Calculations with SevenNet-l3i5+D3(BJ) in SevenNet were carried out for 13 crystals that contain oxygen. The table gives the resulting longitudinal speeds of sound. Mean atomic masses are included for reference. They follow from the formula and are not outputs of the calculations.

| crystal | structure | mean atomic mass (u) | longitudinal speed of sound (km/s) |
|---|---|---|---|
| Li4TaNb3O12 | R3 | 34.0 | 5.8 |
| Hf2SiSnO8 | Pc | 52.6 | 6.6 |
| ScAuO2 | R-3m | 68.5 | 4.7 |
| KAuO2 | P2_1/c | 67.0 | 3.5 |
| SrTi2PbO6 | Amm2 | 48.7 | 5.6 |
| GeCO4 | F-43m | 24.8 | 8.4 |
| Ca4BiAsO | Cmcm | 65.7 | 4.1 |
| Na2PbO2 | P2_12_12_1 | 57.0 | 2.9 |
| Li2SbOF5 | P3_1 | 27.4 | 4.9 |
| Mg4ZnO5 | Immm | 24.3 | 8.2 |
| Ti2N2O | Cmc2_1 | 27.9 | 5.7 |
| GePbO4 | Cmmm | 57.3 | 5.5 |
| Y4HfTi3O14 | R-3m | 41.0 | 7.5 |

The longitudinal speed of sound ranges from 2.9 km/s for Na2PbO2 to 8.4 km/s for GeCO4. There is a general tendency for the longitudinal speed of sound to be lower in crystals with a higher mean atomic mass.

Not every pair follows the trend, however. Hf2SiSnO8 has a higher mean atomic mass than Li2SbOF5, with 52.6 u compared with 27.4 u, but its longitudinal speed of sound of 6.6 km/s is higher than the 4.9 km/s of Li2SbOF5. Na2PbO2 and GePbO4 differ little in mean atomic mass, with 57.0 u and 57.3 u respectively, but considerably in longitudinal speed of sound, with 2.9 km/s and 5.5 km/s.